For 10 crystals that contain vanadium, the maximum atomic spin moments were computed with optB88-vdW using SIESTA, and the results are given in the table. The crystal structures were relaxed beforehand with r2SCAN. As a quantity determined by the formula, the mean atomic mass is not among the calculated results.

\begin{tabular}{lrr}
\hline
crystal & max. spin moment of an atom (μB) & mean atomic mass (u) \\
\hline
HfVW2O8 (P-4m2) & 1.41 & 60 \\
Hf2NbVO8 (Cmm2) & 1.73 & 52 \\
HfVMo2O8 (P-4m2) & 1.18 & 46 \\
Nb3VO8 (Cmmm) & 1.96 & 38 \\
Zr2NbVO8 (Cmm2) & 1.68 & 38 \\
HfTi2VO8 (P-4m2) & 0.90 & 38 \\
Ti2NbVO8 (Cmm2) & 1.54 & 31 \\
V2O3 (R-3c) & 1.82 & 30 \\
V2Si2O7 (Fd-3m) & 1.90 & 25 \\
LiV2O5 (Pnma) & 0.85 & 24 \\
\hline
\end{tabular}

Values of the maximum atomic spin moment extend from 1.96 μB in the case of Nb3VO8 to 0.85 μB in the case of LiV2O5. Knowing the maximum atomic spin moment of a crystal in this table gives little indication of its mean atomic mass. Averaged over the 4 crystals that contain niobium, the maximum atomic spin moment is 1.73 μB. The remaining crystals give a mean of 1.34 μB.